The table lists the formation energy and longitudinal speed of sound of 18 crystals of space group Amm2, calculated with MACE-MPA-0 in MACE.

```
crystal       formation energy (eV/atom)  longitudinal speed of sound (km/s)
HfTiPb2O6                        −2.5957                                4.24
ZrNbGe2O6                        −2.2364                                4.84
Ni2PtRu3Si3                      −0.5030                                5.68
W2MoN3                           −0.3108                                7.21
CoRh                              0.0612                                5.72
La3Rh3SnSb2                      −0.9575                                3.98
Ba2TiPbO6                        −2.5150                                4.67
Y2Mn2AlSb                        −0.3389                                4.19
Ta3Nb3Zn4                         0.0776                                4.54
MgZnCd2O4                        −1.6321                                4.99
MgZrHfO5                         −3.4034                                6.05
ZrHfAl4O10                       −3.2787                                7.17
Ti3Al8Mo                         −0.3737                                7.41
Zr3Ta3Mo2Si4                     −0.5656                                5.79
Mg4TeS3                          −1.2349                                5.09
Hf2Co3Si3Ge                      −0.4961                                5.12
Al3NiCuRh                        −0.5125                                5.92
TiFe3NiPt                        −0.2523                                5.04
```

At 0.0776 eV/atom, the formation energy of Ta3Nb3Zn4 is the highest in the table. The lowest is that of MgZrHfO5, at −3.4034 eV/atom. Here the longitudinal speed of sound shows no consistent relation to the formation energy. Splitting the table gives a mean formation energy of −2.6102 eV/atom for the 6 crystals that contain oxygen and −0.4505 eV/atom for all others.